# Overview of minimum direct gap and effective electron mass in crystals of three elements

We ran r2SCAN calculations in VASP for 9 crystals of three elements, and the table shows the resulting minimum direct gap and effective electron mass. The structures used here were relaxed beforehand with PBE+D3(BJ). Unlike the other columns, the mean atomic mass is worked out from the formula alone.

| crystal | structure | mean atomic mass (u) | minimum direct gap (eV) | electron mass (mₑ) |
|---|---|---|---|---|
| ZrTe2O8 | P-3m1 | 43 | 3.197 | 0.6 |
| GeSnS4 | P2/m | 53 | 1.347 | 0.5 |
| SiPbCl6 | P312 | 56 | 4.055 | 1.3 |
| CdSnO2 | Imma | 66 | 1.161 | 0.8 |
| PtSn2S6 | P-3m1 | 69 | 1.683 | 0.4 |
| Sn3Se4S2 | R3 | 82 | 1.142 | 0.3 |
| CdPbO2 | P2_1/m | 88 | 1.148 | 0.4 |
| Cd3Pb5O8 | Imm2 | 94 | 1.698 | 0.5 |
| CaCdI4 | C2/m | 110 | 2.923 | 0.6 |

As a rule of thumb for this set, the larger the minimum direct gap, the larger the effective electron mass, with some exceptions. The trend does not hold for Cd3Pb5O8 and CdSnO2. Cd3Pb5O8 has a larger minimum direct gap than CdSnO2 (1.698 eV and 1.161 eV). Its effective electron mass of 0.5 mₑ is still smaller than the 0.8 mₑ of CdSnO2. Grouping the rows helps here: the crystals that contain sulfur, 3 in all, have a mean effective electron mass of 0.4 mₑ, and the others have a mean of 0.7 mₑ.